Here we look at 17 crystals of space group Pm-3m. The table shows their density, volume per atom and band gap. We calculated these values with r2SCAN+D3(BJ), using VASP.

| crystal | density (g/cm³) | volume per atom (Å³) | band gap (eV) |
|---|---|---|---|
| CaB6 | 2.48 | 10.022 | 0.00 |
| P | 3.65 | 14.099 | 0.00 |
| Si | 2.96 | 15.779 | 0.00 |
| Li3AgCl4 | 3.08 | 18.219 | 2.29 |
| As | 6.41 | 19.421 | 0.00 |
| Li3AgBr4 | 4.33 | 21.468 | 1.78 |
| Se | 6.00 | 21.874 | 0.00 |
| Na4BrCl3 | 2.57 | 22.472 | 5.80 |
| LiAg3Br4 | 5.83 | 23.141 | 1.38 |
| Sr4SeS3 | 3.90 | 28.006 | 2.80 |
| Sn | 7.04 | 28.013 | 0.00 |
| Sb | 7.02 | 28.785 | 0.00 |
| Sr4Se3S | 4.34 | 29.596 | 2.67 |
| Te | 6.67 | 31.757 | 0.00 |
| Ba3PbO | 6.48 | 32.555 | 0.00 |
| Bi | 10.25 | 33.852 | 0.00 |
| Ba4Te3S | 4.89 | 40.884 | 2.05 |

Now compare the density with the volume per atom. Crystals with a higher density mostly have a larger volume per atom as well. This is a tendency, not a strict rule. Not every crystal follows this trend. Compare Sn with Ba4Te3S. Sn has the higher density of the two, 7.04 g/cm³ against 4.89 g/cm³. Yet its volume per atom is smaller, 28.013 Å³ against 40.884 Å³. We can compute density from two numbers. The first is the mean atomic mass in u. The second is the volume per atom in Å³. Divide the first by the second and multiply by 1.6605. The result is the density in g/cm³. Look at As and Ba3PbO. They nearly share the same density: 6.41 g/cm³ against 6.48 g/cm³. But the volume per atom of As is 19.421 Å³, while that of Ba3PbO is 32.555 Å³. Which crystal has the largest volume per atom? The answer is Ba4Te3S, with 40.884 Å³. The smallest volume per atom is found for CaB6, with 10.022 Å³. Take the 3 crystals that contain sulfur. Their volume per atom averages 32.829 Å³. The other crystals average 22.961 Å³.